### Mean nearest-neighbour distance, elastic constant C11, Young's modulus and bulk modulus of crystals with the zinc-blende structure

The table covers 8 crystals with the zinc-blende structure. Its columns give the mean nearest-neighbour distance, elastic constant C11, Young's modulus and bulk modulus, as calculated with MACE-MPA-0 in MACE 0.3.16.

| crystal | mean nearest-neighbour distance (Å) | C11 (GPa) | Young's modulus (GPa) | bulk modulus (GPa) |
|---|---|---|---|---|
| BeSe | 2.2598 | 130.70 | 118.9 | 85.94 |
| CdS | 2.5755 | 60.13 | 39.0 | 51.40 |
| ZnS | 2.3589 | 93.15 | 81.2 | 70.89 |
| GeC | 2.0023 | 281.28 | 284.3 | 180.95 |
| ZrC | 2.1970 | 218.41 | 135.6 | 173.97 |
| MoC | 2.0205 | 161.21 | 39.5 | 153.92 |
| HgS | 2.6025 | 58.37 | 41.2 | 48.41 |
| ZnSe | 2.4891 | 78.51 | 68.7 | 57.67 |

Crystals with a higher elastic constant C11 mostly have a smaller mean nearest-neighbour distance. ZrC and MoC are an exception. ZrC has the higher elastic constant C11 (218.41 GPa against 161.21 GPa). Yet its mean nearest-neighbour distance is larger, at 2.1970 Å against 2.0205 Å. Down the group, the mean nearest-neighbour distance rises at each step: ZnS 2.3589 Å, CdS 2.5755 Å, HgS 2.6025 Å.